Results for crystals of space group P4/mmm that contain oxygen: calculated effective electron mass, band gap and mean nearest-neighbour distance

Calculations with WC in SIESTA provided the effective electron mass, band gap and mean nearest-neighbour distance of 10 crystals of space group P4/mmm that contain oxygen, which are presented in the following table.

| crystal | electron mass (mₑ) | band gap (eV) | mean nearest-neighbour distance (Å) |
|---|---|---|---|
| HfTiPb2O6 | 0.73 | 1.7 | 2.14 |
| NaTi2BiO6 | 0.66 | 1.9 | 2.08 |
| Ba2ZrHfO6 | 0.48 | 3.2 | 2.26 |
| NaHf2BiO6 | 0.42 | 1.9 | 2.19 |
| NaZr2BiO6 | 0.42 | 1.8 | 2.21 |
| NaSn2BiO6 | 0.35 | 1.1 | 2.19 |
| Sr2ZrPbO6 | 0.29 | 1.4 | 2.25 |
| Ba2ZrPbO6 | 0.28 | 1.1 | 2.27 |
| Ba2TiPbO6 | 0.27 | 0.4 | 2.18 |
| KLaSn2O6 | 0.17 | 0.9 | 2.20 |

With a band gap of 3.2 eV, Ba2ZrHfO6 stands at the top of the set. Ba2TiPbO6 stands at the bottom, with 0.4 eV. The data suggest a general tendency: where the effective electron mass is larger, the band gap is usually larger too. HfTiPb2O6 and NaHf2BiO6 go against this tendency. HfTiPb2O6 has the larger effective electron mass of the two (0.73 mₑ against 0.42 mₑ). Yet its band gap is smaller: 1.7 eV against 1.9 eV. Averaged over the 3 crystals that contain hafnium, the band gap is 2.3 eV. The remaining crystals average 1.2 eV.

The band gaps obtained with WC are, as a rule, smaller than measured band gaps.